**Computed maximum shift of a host atom and outward shift of the neighbours for point defects in crystals that contain antimony**

This table gives calculated values, not measured ones: the maximum shift of a host atom and outward shift of the neighbours of 11 point defects in crystals that contain antimony, obtained with PBE in VASP 6.6.1.

```json
[
  {"crystal": "Ga2SbAs", "crystal structure": "Pmm2", "defect": "Sb vacancy (site 2 of 2), cell of 23 atoms", "max. shift of a host atom (Å)": 0.732, "mean outward shift of neighbours (Å)": -0.22},
  {"crystal": "Al2InSb3", "crystal structure": "P3m1", "defect": "Al vacancy (site 2 of 2), cell of 23 atoms", "max. shift of a host atom (Å)": 0.305, "mean outward shift of neighbours (Å)": -0.22},
  {"crystal": "Ga2In3Sb2P3", "crystal structure": "R3m", "defect": "Ga-on-In antisite (next to 4 Sb), cell of 30 atoms", "max. shift of a host atom (Å)": 0.180, "mean outward shift of neighbours (Å)": -0.13},
  {"crystal": "Sb2Te3", "crystal structure": "–", "defect": "Te vacancy (6-fold site), sheet, cell of 34 atoms", "max. shift of a host atom (Å)": 0.264, "mean outward shift of neighbours (Å)": -0.08},
  {"crystal": "SnSb2Te4", "crystal structure": "–", "defect": "Sb-on-Sn antisite, sheet, cell of 28 atoms", "max. shift of a host atom (Å)": 0.045, "mean outward shift of neighbours (Å)": -0.04},
  {"crystal": "InSb", "crystal structure": "wurtzite", "defect": "In-on-Sb antisite, cell of 36 atoms", "max. shift of a host atom (Å)": 0.067, "mean outward shift of neighbours (Å)": -0.01},
  {"crystal": "Zr4Co4BiSb3", "crystal structure": "P-43m", "defect": "Zr vacancy (site 1 of 2), cell of 23 atoms", "max. shift of a host atom (Å)": 0.082, "mean outward shift of neighbours (Å)": 0.01},
  {"crystal": "Na3Sb", "crystal structure": "P6_3/mmc", "defect": "Sb vacancy, cell of 23 atoms", "max. shift of a host atom (Å)": 0.455, "mean outward shift of neighbours (Å)": 0.07},
  {"crystal": "In6Sb2AsP3", "crystal structure": "P3m1", "defect": "Sb-on-In antisite (site 6 of 6), cell of 36 atoms", "max. shift of a host atom (Å)": 0.166, "mean outward shift of neighbours (Å)": 0.11},
  {"crystal": "Al3Sb2As", "crystal structure": "P3m1", "defect": "Sb-on-As antisite (site 2 of 2), cell of 48 atoms", "max. shift of a host atom (Å)": 0.173, "mean outward shift of neighbours (Å)": 0.13},
  {"crystal": "RuSb2", "crystal structure": "Pnnm", "defect": "Sb-on-Ru antisite, +0.8% biaxial strain in the (001) plane, cell of 24 atoms", "max. shift of a host atom (Å)": 0.367, "mean outward shift of neighbours (Å)": 0.27}
]
```

Sorting by maximum shift of a host atom leaves the outward shift of the neighbours without a recognizable pattern.